# Crystals of space group P4/mmm that contain thallium compared by formation energy and mean nearest-neighbour distance

Below are 10 crystals of space group P4/mmm that contain thallium. Their formation energy and mean nearest-neighbour distance were calculated using PBE as implemented in GPAW.

| crystal | formation energy (eV/atom) | mean nearest-neighbour distance (Å) |
|---|---|---|
| Li3TlTeSe2 | -0.6144 | 2.828 |
| AlTlH4 | 0.1296 | 1.912 |
| NaTl | -0.0816 | 3.332 |
| Ba2TlCuO5 | -1.4697 | 2.239 |
| CsTlIBr2 | -1.1376 | 3.235 |
| TlPt5As | -0.1343 | 2.638 |
| TlH2F | -0.2831 | 2.013 |
| AlTlNi2 | -0.0212 | 2.664 |
| Sr2TlCuO5 | -1.5616 | 2.187 |
| Tl5ICl4 | -0.8970 | 3.288 |

In this table there is no clear relation between mean nearest-neighbour distance and formation energy. The formation energy ranges from -1.5616 eV/atom for Sr2TlCuO5 to 0.1296 eV/atom for AlTlH4. Although their mean nearest-neighbour distances are close, at 3.332 Å for NaTl and 3.288 Å for Tl5ICl4, the formation energies differ clearly: -0.0816 eV/atom against -0.8970 eV/atom.